**Computed mean nearest-neighbour distance and band gap of crystals that contain magnesium**

Calculations with optB88-vdW in CP2K give the mean nearest-neighbour distance and band gap of 7 crystals that contain magnesium. The table collects the results.

| crystal | structure | mean nearest-neighbour distance (Å) | band gap (eV) |
|---|---|---|---|
| MgBrF | P6_3/mmc | 2.17 | 3.535 |
| Mg5ZnO6 | Cmmm | 2.12 | 2.675 |
| LiMgP | half-Heusler | 2.61 | 2.219 |
| MgZnSe2 | P-4m2 | 2.53 | 1.567 |
| Mg3Au | P6_3/mmc | 2.75 | 0.000 |
| MgAl | R-3m | 2.99 | 0.000 |
| MgAgN | half-Heusler | 2.41 | 0.000 |

The band gap and the mean nearest-neighbour distance tend to move in opposite directions. Where the band gap is larger, the mean nearest-neighbour distance is mostly smaller. Compare LiMgP and MgAgN. The band gap of LiMgP is larger, at 2.219 eV against 0.000 eV. Yet its mean nearest-neighbour distance is larger: 2.61 Å against 2.41 Å.